The table below lists 13 crystals of space group Fm-3m with their lattice parameter a, formation energy and band gap. All of these values come from SCAN+rVV10 calculations run in VASP.

\begin{tabular}{lrrr}
\hline
crystal & a (Å) & formation energy (eV/atom) & band gap (eV) \\
\hline
Ga6Mo & 7.74 & 0.068 & 0.00 \\
Ta3Nb & 6.55 & 0.000 & 0.00 \\
Zn6Mo & 7.57 & -0.023 & 0.00 \\
Ta3Mo & 6.46 & -0.073 & 0.00 \\
Ta3Ru & 6.38 & -0.275 & 0.00 \\
PbF3 & 8.96 & -2.191 & 2.24 \\
LaTaSn2O6 & 8.57 & -2.254 & 1.50 \\
SnF3 & 8.67 & -2.539 & 3.27 \\
SiF3 & 7.72 & -2.742 & 4.39 \\
Ba2LaSbO6 & 8.63 & -2.987 & 4.93 \\
Ba2LuSbO6 & 8.34 & -3.073 & 4.31 \\
Ba2YSbO6 & 8.41 & -3.085 & 4.71 \\
HfVF6 & 8.06 & -3.738 & 2.21 \\
\hline
\end{tabular}

The lattice parameter a spans from 6.38 Å for Ta3Ru up to 8.96 Å for PbF3. Roughly speaking, the crystals that have the larger lattice parameter a are also the ones with the larger band gap, though there are exceptions. Not every pair fits. For LaTaSn2O6 the lattice parameter a is 8.57 Å and for SiF3 it is 7.72 Å, so LaTaSn2O6 is ahead there. Its band gap, however, is smaller: 1.50 eV for LaTaSn2O6, 4.39 eV for SiF3. Ga6Mo and SiF3 have nearly the same lattice parameter a, 7.74 Å and 7.72 Å, but their band gap differs clearly: 0.00 eV against 4.39 eV.